# Computed band gaps of crystals that contain lithium

We calculated the band gaps of 16 crystals that contain lithium with PBE+D3(BJ). The calculations were run in VASP, and the results are collected in the table below. All structures were first relaxed with PBE. Only then were the listed properties calculated, with a different method. The mean atomic mass is given from the formula of each crystal. No calculation of the structure enters it. Measured band gaps are usually larger than those calculated with PBE+D3(BJ).

| crystal | structure | band gap (eV) | mean atomic mass (u) |
|---|---|---|---|
| LiAlO2 | P4_12_12 | 4.66 | 16.48 |
| Li3PSe2S2 | Fmm2 | 2.24 | 34.23 |
| Li3PSe4 | I-42m | 1.87 | 45.96 |
| LiBiI4 | Imma | 1.69 | 120.59 |
| LiAg3Cl4 | C2/m | 1.49 | 59.04 |
| Cs5LiS6 | Amm2 | 1.46 | 71.99 |
| K5LiS6 | Amm2 | 1.37 | 32.90 |
| Na5LiS6 | Amm2 | 0.74 | 26.19 |
| Li3CuB4C4 | P2/m | 0.30 | 14.64 |
| Ca4LiGaAs4 | Cm | 0.24 | 53.67 |
| LiZn | Fd-3m | 0.00 | 36.16 |
| LiSnTeSe | R3m | 0.00 | 83.06 |
| LiAl3 | Cu3Au type | 0.00 | 21.97 |
| Li2CuS2 | I-4 | 0.00 | 28.31 |
| LiMg2Ga | Heusler | 0.00 | 31.32 |
| Li9Al4 | P-1 | 0.00 | 13.11 |

In this table the band gap and the mean atomic mass show no clear relation to each other.